This table covers 14 crystals of space group P3m1 that contain sulfur. For each, it gives the elastic constant C33, elastic constant C12, density and elastic constant C44, calculated with rVV10 in the unnamed plane-wave code.

| crystal | C33 (GPa) | C12 (GPa) | density (g/cm³) | C44 (GPa) |
|---|---|---|---|---|
| W4TeS7 | 57 | 47 | 7.73 | 14.4 |
| Zr2TeSe2S | 33 | 42 | 5.19 | 5.2 |
| Ga3InS4 | 40 | 28 | 4.00 | 10.5 |
| PtSO | 68 | 75 | 9.08 | 31.2 |
| Mo4Te3Se3S2 | 55 | 42 | 6.60 | 14.4 |
| PtSnSe2S2 | 34 | 44 | 6.52 | 12.3 |
| Zr4Te3Se3S2 | 37 | 45 | 5.33 | 3.8 |
| Mo4Te5S3 | 56 | 35 | 6.67 | 15.5 |
| TaW3Se2S6 | 59 | 54 | 7.64 | 11.9 |
| VW3Se2S6 | 57 | 50 | 6.90 | 12.4 |
| W4Te3Se3S2 | 56 | 38 | 8.75 | 15.0 |
| WSnSe2S2 | 44 | 33 | 6.50 | 11.0 |
| HfSnSe2S2 | 38 | 28 | 5.79 | 8.5 |
| W4Te5S3 | 58 | 31 | 8.76 | 16.5 |

In most cases, a higher density goes with a higher elastic constant C44. An exception is TaW3Se2S6. Its density of 7.64 g/cm³ is higher than the 6.60 g/cm³ of Mo4Te3Se3S2. Its elastic constant C44 of 11.9 GPa is lower than the 14.4 GPa of Mo4Te3Se3S2. For the 6 crystals that contain tungsten, the density averages 7.71 g/cm³. The remaining crystals average 6.15 g/cm³.